## Calculated elastic constant C12 and elastic constant C33 of crystals that contain silver

The table lists the elastic constant C12 and elastic constant C33 of 16 crystals that contain silver, calculated with PBEsol in VASP.

```
crystal	structure	C12 (GPa)	C33 (GPa)
ZnAgPt2	P4/mmm	174.93	242.1
LiTaNbAgO6	R3	73.19	220.5
AlAg	R-3m	79.19	190.4
TiAlCoAg	P4mm	117.31	181.9
NiCu2Ag	P4mm	108.32	171.0
Ag3Au	P4/mmm	85.92	157.4
MgAgP	P4/nmm	45.16	142.6
AlAgO2	I-42d	128.49	141.6
Y2GaAg	P4/mmm	51.07	109.0
InAgGe2O6	R-3	90.83	93.6
AgBiSe2	R-3m	53.46	81.5
GaInAg2S4	I-4	60.49	80.0
InCd2AgSe4	I-42m	47.52	63.8
Mg2GaAgSe4	I-42m	48.36	62.9
Mg2InAgSe4	I-42m	46.31	58.3
NaAg2IBr2	P3m1	29.38	42.4
```

A tendency was seen for the elastic constant C33 to be higher in crystals with a higher elastic constant C12. For AlAgO2 and LiTaNbAgO6, the relation was reversed: AlAgO2 had the higher elastic constant C12 (128.49 GPa, compared with 73.19 GPa), yet its elastic constant C33 (141.6 GPa) was lower than that of LiTaNbAgO6 (220.5 GPa). The mean elastic constant C33 was 66.6 GPa among the 4 crystals that contain selenium and 147.7 GPa among those that did not. Calculations of this kind do not show whether all of these crystals can be made, and some of them exist only on paper.